Listed are 12 crystals of four elements with their minimum direct gaps, as calculated in GPAW 26.7.0 with GLLB-SC. The crystal structures had been relaxed with PBEsol beforehand. The mean atomic mass came from the formula, not from the calculations.

```
crystal	structure	mean atomic mass (u)	minimum direct gap (eV)
SiGeSn2O8	Immm	38.8	3.5
AlGa2InO6	P-3m1	37.7	4.4
ZrHf2Si3N8	P1	46.0	4.8
Si2As3PO14	P1	26.8	5.1
Al2SiGeO7	Cm	24.2	6.6
BaCuSF	P4/nmm	63.0	3.1
BaSrTi2O6	Pmm2	41.7	4.2
Rb2AgSbCl6	Fm-3m	61.3	3.3
HfSnPb2O6	Pmm2	80.8	4.3
CaScTlN2	R3m	63.5	3.6
Cd3TeSeS	Cm	96.0	1.3
CaSc2ZrO6	P2_1/c	31.7	6.1
```

The largest minimum direct gap was found for Al2SiGeO7, at 6.6 eV. The smallest minimum direct gap was that of Cd3TeSeS, at 1.3 eV. A tendency showed between minimum direct gap and mean atomic mass: as one rose, the other mostly fell. The comparison of HfSnPb2O6 with SiGeSn2O8 ran the other way. With 4.3 eV against 3.5 eV, HfSnPb2O6 had the larger minimum direct gap, yet its mean atomic mass of 80.8 u was higher than the 38.8 u of SiGeSn2O8.